Table of volume per atom and density for crystals of space group P3m1 that contain carbon

This table collects calculated volume per atom and density for 10 crystals of space group P3m1 that contain carbon, obtained with SevenNet-l3i5 in SevenNet 0.13.0.

| crystal | volume per atom (Å³) | density (g/cm³) |
|---|---|---|
| TaSiC2 | 12.362 | 7.83 |
| TaSi3C4 | 11.349 | 5.73 |
| Si2Sn3C3 | 16.797 | 5.54 |
| Si7GeC8 | 10.713 | 3.54 |
| Si5GeSnC5 | 12.786 | 4.24 |
| TiC | 11.164 | 4.45 |
| Si7C9 | 10.051 | 3.15 |
| Si2GeSnC2 | 15.581 | 4.82 |
| NbMoSi3C5 | 11.612 | 4.76 |
| Ta2GeC | 16.694 | 11.10 |

Of all entries, Ta2GeC has the highest density (11.10 g/cm³) and Si7C9 the lowest density (3.15 g/cm³). Most crystals with a higher density also show a larger volume per atom.

The tendency does not hold for TaSi3C4 and Si5GeSnC5. Although TaSi3C4 has a higher density, 5.73 g/cm³ against 4.24 g/cm³, its volume per atom of 11.349 Å³ is smaller than the 12.786 Å³ of Si5GeSnC5. The density equals the mean atomic mass divided by the volume per atom. With the mass in u and the volume in Å³, multiplying by 1.6605 gives the density in g/cm³. Averaged over the 3 crystals that contain tantalum, the density is 8.22 g/cm³. The remaining crystals average 4.36 g/cm³.